## Change in volume per atom and distance to the site's neighbours across point defects in crystals that contain oxygen

This table lists 17 point defects in crystals that contain oxygen. For each one it gives the change in volume per atom and distance to the site's neighbours. All values were calculated with PBE+D3 in SIESTA 5.4.2.

| crystal | crystal structure | defect | change in volume (%) | mean distance to neighbours (Å) |
|---|---|---|---|---|
| CdO | rock salt | Cl-doped, cell of 32 atoms | 3.84 | 2.601 |
| MgZn2CdO4 | R3m | 25% P | 9.54 | 2.533 |
| MgZn4O5 | I-4m2 | 10% Cl | 7.34 | 2.425 |
| BaSn2PbO6 | Amm2 | 16.7% F | 10.24 | 2.359 |
| MgZnO2 | Cm | 11.1% La, −2% biaxial strain in the (10-10) plane | 3.24 | 2.266 |
| GeSnO4 | Cmmm | Bi-doped, cell of 24 atoms | 7.05 | 2.209 |
| NaLiAl2O4 | Pc | Zn-doped, cell of 32 atoms | 2.19 | 2.179 |
| SnSiO4 | Cmmm | Sb-doped, cell of 24 atoms | 1.90 | 2.113 |
| MgZn5O6 | P3m1 | 5.56% N | 0.59 | 2.022 |
| Mg2Zn3O5 | R3m | 6.67% N | 0.04 | 1.968 |
| Mg6ZnSnO8 | C2/m | 16.7% Al | 1.29 | 1.944 |
| MgZn3O4 | I-42m | Ga-doped, cell of 32 atoms | 1.16 | 1.927 |
| Zn2CdO3 | P3m1 | Ga-doped, cell of 36 atoms | -1.66 | 1.892 |
| SrCu2O2 | I4_1/amd | 12.5% N | 0.25 | 1.828 |
| ZnO | wurtzite | 6.25% Al | -0.10 | 1.821 |
| GeO2 | P3_221 | 16.7% Al | -0.03 | 1.779 |
| SiO2 | P6_322 | Ge-doped, cell of 36 atoms | 1.05 | 1.762 |

The distance to the site's neighbours runs from 1.762 Å for Ge-doped SiO2 up to 2.601 Å for Cl-doped CdO. Now compare the distance to the site's neighbours with the change in volume per atom. A larger distance to the site's neighbours mostly comes with a larger change in volume per atom. Here's an exception. The distance to the site's neighbours of Ga-doped Zn2CdO3, 1.892 Å, is larger than the 1.762 Å of Ge-doped SiO2. Even so, the change in volume per atom of Ga-doped Zn2CdO3 is smaller: -1.66 %, where Ge-doped SiO2 has 1.05 %. Another exception is Cl-doped CdO and BaSn2PbO6 with 16.7% F. Of the two, Cl-doped CdO has the larger distance to the site's neighbours, 2.601 Å to 2.359 Å. Yet the change in volume per atom of Cl-doped CdO is smaller, 3.84 % to 10.24 %.